# Crystals of three elements: Poisson's ratio, longitudinal speed of sound and maximum zone-centre phonon frequency without LO shift

For 11 crystals of three elements, the Poisson's ratio, longitudinal speed of sound and maximum zone-centre phonon frequency without LO shift were calculated with SevenNet-l3i5 in SevenNet 0.13.0 and are given in the table.

| crystal | structure | Poisson's ratio | longitudinal speed of sound (km/s) | max. phonon at Γ, no LO shift (cm⁻¹) |
|---|---|---|---|---|
| LiScO2 | R-3m | 0.2881 | 7.6 | 808.08 |
| HfTeO4 | Cmmm | 0.3100 | 5.8 | 649.69 |
| Zr3Hf2O10 | C2/m | 0.3182 | 6.9 | 627.89 |
| In2Pb2O5 | Ima2 | 0.3259 | 3.6 | 599.58 |
| KBiF4 | R-3m | 0.2879 | 3.7 | 417.71 |
| HfSi5Ge6 | C2 | 0.3717 | 4.7 | 361.20 |
| Ni2IrSi6 | I4/mmm | 0.4295 | 5.6 | 357.88 |
| MoSiGe | F222 | 0.3363 | 5.8 | 323.93 |
| Fe3Ni8Au | Pmmm | 0.3435 | 5.3 | 276.02 |
| ThFeSe3 | Cmcm | 0.3564 | 4.2 | 216.66 |
| ThBiSe | P4/nmm | 0.3904 | 3.1 | 141.40 |

Ni2IrSi6 has the highest Poisson's ratio of the table, 0.4295, and KBiF4 the lowest, 0.2879. The Poisson's ratio mostly decreases as the maximum zone-centre phonon frequency without LO shift increases.

An exception is Ni2IrSi6: its maximum zone-centre phonon frequency without LO shift is higher than that of ThFeSe3 (357.88 cm⁻¹ against 216.66 cm⁻¹), yet its Poisson's ratio is higher (0.4295 against 0.3564). Crystals that contain silicon, 3 in number, have a mean Poisson's ratio of 0.3792. For the others the mean is 0.3276.